### The density of states near the Fermi level and work function of films with (010) faces that contain silicon from calculation

Collected below are the density of states near the Fermi level and work function of 14 films with (010) faces that contain silicon, obtained from r2SCAN+rVV10 calculations carried out with VASP 6.6.1. Relaxation of the crystal structures had been carried out with r2SCAN before the present calculations.

```
crystal          crystal structure    film  DOS within 0.2 eV of the Fermi level (states/eV per atom)  work function (eV)
NiSi(010)                     Pmmn   9.8 Å                                                        0.3               5.052
PdPtSi2(010)                Pmn2_1  16.6 Å                                                        0.3               5.009
TiCoSi4(010)                  Amm2   6.9 Å                                                        0.4               4.692
NiPtSi2(010)                Pmc2_1  17.3 Å                                                        0.4               4.761
MoSiGe(010)                   Fdd2   6.6 Å                                                        0.5               4.322
CoPtSiGe(010)               Pmc2_1   6.0 Å                                                        0.5               4.650
VWSi4(010)                    Cmmm  11.7 Å                                                        0.5               4.482
TiPdSi2(010)                P2_1/m   7.0 Å                                                        0.6               4.615
TaWSi(010)                    Ima2  12.0 Å                                                        0.6               3.972
WMoSi3Ge(010)                 Amm2   6.8 Å                                                        0.7               4.358
CoNiSi2(010)                Pmc2_1   5.8 Å                                                        0.7               4.365
TiSi(010)                     Cmmm   8.3 Å                                                        0.8               3.627
Ti2SiGe(010)                  C2/m   9.1 Å                                                        0.8               4.215
Ti2Ni2SiGe(010)             P2_1/m   7.3 Å                                                        0.9               4.560
```

The table shows a general tendency for the work function to decrease with increasing density of states near the Fermi level, even if individual crystals depart from it. The tendency is not without exceptions. Thus Ti2Ni2SiGe(010) has a higher density of states near the Fermi level than TaWSi(010) (0.9 states/eV per atom against 0.6 states/eV per atom), yet its work function is larger: 4.560 eV compared with 3.972 eV. Taken together, the 3 crystals that contain platinum reach a mean work function of 4.807 eV. For the remaining crystals the mean is 4.387 eV. The largest work function in the table, 5.052 eV, belongs to NiSi(010), whereas TiSi(010) has the smallest, 3.627 eV.